## Computed values of surface energy, work function and net spin moment per atom across films that contain chromium

For 10 films that contain chromium, the surface energy, work function and net spin moment per atom were calculated with PBEsol using GPAW. The results are collected in the following table.

```
crystal,crystal structure,film,surface energy (J/m²),work function (eV),net moment per atom (μB)
TaCrC2(10-10),R-3m,3.6 Å,2.69,4.3,0.3
VCr2O6(001),P4_2/mnm,8.6 Å,1.48,4.5,0.6
CrFeB2(010),Pmc2_1,8.1 Å,3.67,4.6,0.6
CrO2(001),P4_2/mnm,7.2 Å,1.80,5.9,0.7
CrSb2(101),I4/mcm,10.6 Å,0.81,4.4,0.7
CrCuSe2(11-20),R3m,5.5 Å,0.60,5.0,0.8
CrGeTe2(001),Pnnm,8.1 Å,0.50,4.3,1.0
Cr3NiSb4(10-10),P-3m1,6.8 Å,1.08,4.7,1.2
Cr2SbAs(100),Pmn2_1,7.3 Å,1.33,4.6,1.4
MnCrTe2(10-10),P-3m1,7.1 Å,0.60,4.5,1.8
```

The largest net spin moment per atom in the table belongs to MnCrTe2(10-10) (1.8 μB), the smallest to TaCrC2(10-10) (0.3 μB). Across the table, the surface energy tends to decrease as the net spin moment per atom increases, though not in every case. One departure from the trend concerns Cr2SbAs(100) and CrCuSe2(11-20). With a net spin moment per atom of 1.4 μB, Cr2SbAs(100) lies above CrCuSe2(11-20) at 0.8 μB, but its surface energy, 1.33 J/m², is higher than that of CrCuSe2(11-20), 0.60 J/m².